**Crystals that contain bismuth: minimum direct gaps from calculation**

Using FLEUR at the LDA level, the minimum direct gaps were worked out for 9 crystals that contain bismuth, as the table shows. The atomic positions and cells came from an earlier relaxation with PBE+D3(BJ). No calculation was needed for the mean atomic mass, which followed from each formula.

```
crystal,structure,mean atomic mass (u),minimum direct gap (eV)
BiCl3,P-31m,78.83,2.8
BiSI,Pnma,122.65,1.6
YBiTe3,R3m,136.14,0.9
BiBr3,P-31m,112.17,2.4
Bi2Se3,Pnma,130.97,0.8
InBiSe3,C2/m,112.14,0.4
BiI3,P-31m,147.42,2.1
Bi2Sb2Te3S3,R3m,114.05,0.4
AlBiO3,P3m1,56.79,1.7
```

Along the series BiCl3 2.8 eV, BiBr3 2.4 eV, BiI3 2.1 eV, in which one element moved down a group of the periodic table, the minimum direct gap fell at every step. No clear link between the minimum direct gap and the mean atomic mass emerged from these values.